## Defect formation energy and maximum shift of a host atom across a set of point defects in crystals that contain aluminium

For 10 point defects in crystals that contain aluminium, we collect here the defect formation energy and maximum shift of a host atom as calculated with MACE-MPA-0 using MACE.

```
crystal	crystal structure	defect	defect formation energy (eV)	max. shift of a host atom (Å)
Al6Ga	C2/m	Ga-on-Al antisite (next to 10 Al and 2 Ga), cell of 35 atoms	0.000	0.03
ZnAl2Ga2Pt	R3m	Pt-on-Zn antisite, cell of 24 atoms	-2.364	0.07
Al2GaAsP2	Imm2	As-on-P antisite, cell of 30 atoms	0.267	0.07
TiAl4Cu	Cmmm	Al vacancy (site 3 of 5), cell of 23 atoms	0.944	0.13
AlInAs2	P-4m2	Al-on-In antisite, cell of 32 atoms	-0.432	0.15
AlInAsP	Pm	Al interstitial, cell of 25 atoms	2.132	0.15
AlGa5N6	P31m	Ga vacancy (site 2 of 2), cell of 35 atoms	6.264	0.21
AlInO3	P6_3/mmc	Al vacancy, cell of 29 atoms	11.169	0.32
Al3GaO6	R3	O vacancy (site 2 of 2), cell of 39 atoms	6.206	0.55
YSc4Al2N7	Cm	Sc vacancy (site 4 of 4), cell of 41 atoms	7.007	0.88
```

The largest maximum shift of a host atom in the table belongs to the Sc vacancy in YSc4Al2N7 (0.88 Å), and the smallest to the Ga-on-Al antisite in Al6Ga (0.03 Å). There is a general trend for the defect formation energy to be higher where the maximum shift of a host atom is larger. The Al-on-In antisite in AlInAs2 does not fit this tendency: its maximum shift of a host atom is larger than that of the As-on-P antisite in Al2GaAsP2 (0.15 Å against 0.07 Å), yet its defect formation energy is lower (−0.432 eV against 0.267 eV).

All defects considered here are neutral. Their energies are for atoms exchanged with the pure elements.